On the band gap, mean nearest-neighbour distance, density and effective electron mass of crystals of three elements

In this section we turn to 6 crystals of three elements, whose band gap, mean nearest-neighbour distance, density and effective electron mass were calculated with r2SCAN using GPAW and are set out in the table below.

\begin{tabular}{lrrrr}
\hline
crystal & band gap (eV) & mean nearest-neighbour distance (Å) & density (g/cm³) & electron mass (mₑ) \\
\hline
Ca3MgSe4 (Pm-3m) & 1.858 & 2.923 & 3.8 & 0.21 \\
HfSnC2 (P-4m2) & 0.961 & 2.179 & 8.3 & 0.31 \\
CsCuCl2 (P4/nmm) & 1.912 & 2.645 & 4.0 & 0.34 \\
HgPbS2 (R-3m) & 0.358 & 2.839 & 8.3 & 0.20 \\
AgNbO3 (cubic perovskite) & 1.794 & 2.140 & 6.7 & 0.42 \\
TiRhAs (half-Heusler) & 1.039 & 2.541 & 7.4 & 0.62 \\
\hline
\end{tabular}

Among these crystals the band gap is largest for CsCuCl2, at 1.912 eV, and smallest for HgPbS2, at 0.358 eV. Comparing the band gap with the density, one finds that a larger band gap goes with a lower density in most of the table. The tendency does not hold everywhere. Compared with Ca3MgSe4, CsCuCl2 has the larger band gap (1.912 eV against 1.858 eV) but a density that is higher, 4.0 g/cm³ against 3.8 g/cm³.